**Table: minimum direct gap and volume per atom of crystals that contain germanium**

The table lists 9 crystals that contain germanium together with their minimum direct gap and volume per atom. All values were calculated with PBEsol in SIESTA.

| crystal | structure | minimum direct gap (eV) | volume per atom (Å³) |
|---|---|---|---|
| Ge3SnTe4 | C2/m | 0.2 | 27.5 |
| Si5Ge | C2/m | 0.5 | 20.7 |
| Zr3GeO8 | C222 | 3.5 | 13.4 |
| Si3Ge3N8 | Imm2 | 2.0 | 9.3 |
| Sc2GeTe3Se | Imm2 | 0.2 | 26.7 |
| GeF3 | Fm-3m | 3.9 | 16.8 |
| Si6GeSn | R3m | 0.2 | 22.2 |
| Zn2SiGeP4 | Pc | 1.3 | 19.6 |
| Si3Ge2 | R3m | 1.0 | 21.3 |

For the volume per atom, the two ends of the range are Ge3SnTe4 and Si3Ge3N8. Ge3SnTe4 sits at the top with 27.5 Å³, and Si3Ge3N8 sits at the bottom with 9.3 Å³. Most crystals with a larger volume per atom have a smaller minimum direct gap. This is a tendency, not a strict rule. GeF3 and Si3Ge3N8 go against this tendency. GeF3 has the larger volume per atom of the two (16.8 Å³ and 9.3 Å³), but its minimum direct gap of 3.9 eV is larger than that of Si3Ge3N8, which is 2.0 eV.